The values in the following table are the formation energy, density of states near the Fermi level, Fermi velocity and lattice parameter a of 6 crystals of the NiAs type. I obtained them from LDA calculations carried out in CP2K 2026.2.

```
crystal	formation energy (eV/atom)	DOS within 0.2 eV of the Fermi level (states/eV per atom)	mean Fermi velocity (×10⁵ m/s)	a (Å)
ZrGe	-0.618	0.3	4.5	3.73
TiTe	-0.703	0.7	2.1	3.63
MoAs	-0.247	0.5	5.4	3.28
MoP	-0.687	0.4	6.2	3.19
VP	-0.948	0.6	2.5	3.08
MoN	-0.843	0.5	7.1	2.82
```

The lattice parameter a ranges from 2.82 Å for MoN to 3.73 Å for ZrGe. I see a general tendency for the lattice parameter a to be larger in crystals whose formation energy is higher. Compare MoAs and ZrGe. Although the formation energy of MoAs (−0.247 eV/atom) is higher than that of ZrGe (−0.618 eV/atom), the lattice parameter a of MoAs (3.28 Å) is smaller than that of ZrGe (3.73 Å). I compared the 3 crystals that contain molybdenum with the remainder. Their mean lattice parameter a is 3.10 Å, that of the others 3.48 Å.